Calculated elastic constant C12, elastic constant C44 and Poisson's ratio for crystals of space group Fm-3m

Here we list elastic constant C12, elastic constant C44 and Poisson's ratio for 9 crystals of space group Fm-3m. The calculations used LDA and were run in VASP.

| crystal | C12 (GPa) | C44 (GPa) | Poisson's ratio |
|---|---|---|---|
| Tl2TeCl6 | 22.4 | 11 | 0.3390 |
| Na3Sb | 23.8 | 29 | 0.2850 |
| Li3Ga | 26.4 | 36 | 0.2391 |
| Li3Au | 41.6 | 31 | 0.3716 |
| SrCaTi2O6 | 108.5 | 110 | 0.2502 |
| Ti3Al | 122.0 | 52 | 0.4244 |
| SrTi2SnO6 | 123.4 | 105 | 0.2696 |
| AlCu3 | 162.6 | 122 | 0.3870 |
| AlRu3 | 278.8 | 99 | 0.4398 |

The table shows a trend. Where the elastic constant C44 is higher, the elastic constant C12 is mostly higher. One exception is SrCaTi2O6. It has a higher elastic constant C44 than AlRu3 (110 GPa against 99 GPa), but its elastic constant C12 is lower (108.5 GPa against 278.8 GPa).

The highest elastic constant C12 belongs to AlRu3 (278.8 GPa). The lowest elastic constant C12 belongs to Tl2TeCl6 (22.4 GPa). For the 3 crystals that contain aluminium, the elastic constant C12 averages 187.8 GPa. For the remaining crystals it averages 57.7 GPa.